The following table covers 15 crystals of space group P6_3mc. It shows their calculated mean nearest-neighbour distance and band gap, obtained with WC in SIESTA 5.4.2. One column needs no calculation at all. The mean atomic mass comes straight from the chemical formula.

| crystal | mean nearest-neighbour distance (Å) | band gap (eV) | mean atomic mass (u) |
|---|---|---|---|
| NbAlWC | 2.297 | 0.00 | 78.93 |
| TiSn | 2.716 | 0.00 | 83.29 |
| HgS | 2.565 | 0.00 | 116.33 |
| MgS | 2.465 | 3.28 | 28.18 |
| MgTe | 2.805 | 2.43 | 75.95 |
| Zn3SeS2 | 2.354 | 1.70 | 56.54 |
| SnC | 2.197 | 0.92 | 65.36 |
| TiGeO4 | 1.761 | 4.29 | 30.75 |
| ZnHgS2 | 2.395 | 0.49 | 82.52 |
| ZrSiC2 | 1.982 | 0.80 | 35.83 |
| TiSiC2 | 1.941 | 1.14 | 24.99 |
| ZrAlWC | 2.329 | 0.00 | 78.51 |
| CdS | 2.535 | 1.20 | 72.23 |
| MoSn | 2.647 | 0.00 | 107.33 |
| TiAlWC | 2.270 | 0.00 | 67.67 |

For most crystals here, the mean atomic mass and the mean nearest-neighbour distance change in the same direction. A higher mean atomic mass usually comes with a larger mean nearest-neighbour distance. Not every pair fits. Compare TiAlWC (mean atomic mass 67.67 u, mean nearest-neighbour distance 2.270 Å) with MgS (mean atomic mass 28.18 u, mean nearest-neighbour distance 2.465 Å). The mean atomic mass is higher for TiAlWC, and yet the mean nearest-neighbour distance is smaller. MgTe has the largest mean nearest-neighbour distance in the table, 2.805 Å. At the other end, TiGeO4 has the smallest mean nearest-neighbour distance, 1.761 Å.